**Table of electron affinity and energy above the bulk for single layers**

Please find below the electron affinity and energy above the bulk of 16 single layers, which I calculated with optB88-vdW in CP2K.

| crystal | electron affinity (eV) | energy above the bulk (J/m²) |
|---|---|---|
| Zr2HfTiSe8 | 5.47 | 0.39 |
| PtSe2 | 4.52 | 0.42 |
| ZrHfSe2S2 | 5.30 | 0.37 |
| BiSbBr6 | 4.67 | 0.25 |
| WMoBr4O4 | 6.21 | 0.17 |
| CdH2O2 | 2.15 | 0.60 |
| ZrHf2S6 | 5.50 | 0.39 |
| MoS2 | 4.52 | 0.45 |
| PbBi2Te4 | 4.58 | 0.37 |
| ZrNCl | 5.10 | 0.32 |
| AlCl3 | 2.69 | 0.29 |
| Bi4BrCl3O4 | 5.37 | 0.46 |
| GaTe | 4.06 | 0.30 |
| ZrIN | 4.70 | 0.32 |
| SrBiS2F | 4.50 | 0.61 |
| MoO3 | 7.04 | 0.48 |

The highest energy above the bulk belongs to SrBiS2F (0.61 J/m²), and the lowest energy above the bulk to WMoBr4O4 (0.17 J/m²). I see no clear relation between the electron affinity and the energy above the bulk in this table. PtSe2 and SrBiS2F have nearly the same electron affinity (4.52 eV and 4.50 eV) but clearly different values of energy above the bulk (0.42 J/m² and 0.61 J/m²).